## Calculated density, lattice parameter a and band gap for crystals of space group P-43m that contain phosphorus

Below are the density, lattice parameter a and band gap of 11 crystals of space group P-43m that contain phosphorus. All values were calculated with LDA using Quantum ESPRESSO 7.5.

```
crystal	density (g/cm³)	a (Å)	band gap (eV)
Al3BP4	2.5	5.2051	1.051
Al4P3N	2.6	5.1346	0.430
AlB3P4	2.8	4.7522	0.804
Al4As3P	3.5	5.5838	1.197
Y4MgP4O	4.2	5.8845	0.000
AlIn3P4	4.4	5.7182	1.246
GaIn3P4	4.8	5.7127	0.808
In3BP4	4.8	5.4845	0.482
In4SbP3	5.2	5.9794	0.000
Ga4Sb3P	5.5	5.8807	0.000
In4BiP3	5.8	6.0253	0.000
```

On the whole, the lattice parameter a follows the density upward, although some crystals may not fit the trend. GaIn3P4 and Y4MgP4O go against this. The density of GaIn3P4 is higher (4.8 g/cm³ versus 4.2 g/cm³), but its lattice parameter a, 5.7127 Å, is smaller than the 5.8845 Å of Y4MgP4O. Al3BP4 and AlB3P4 break the tendency too, since AlB3P4 reaches the higher density (2.8 g/cm³ against 2.5 g/cm³) but ends up with the smaller lattice parameter a (4.7522 Å against 5.2051 Å). At the top end of the lattice parameter a column is In4BiP3 (6.0253 Å), and at the bottom end is AlB3P4 (4.7522 Å). For the 3 crystals that contain boron, the lattice parameter a comes to 5.1473 Å on average, against 5.7399 Å for the remaining ones.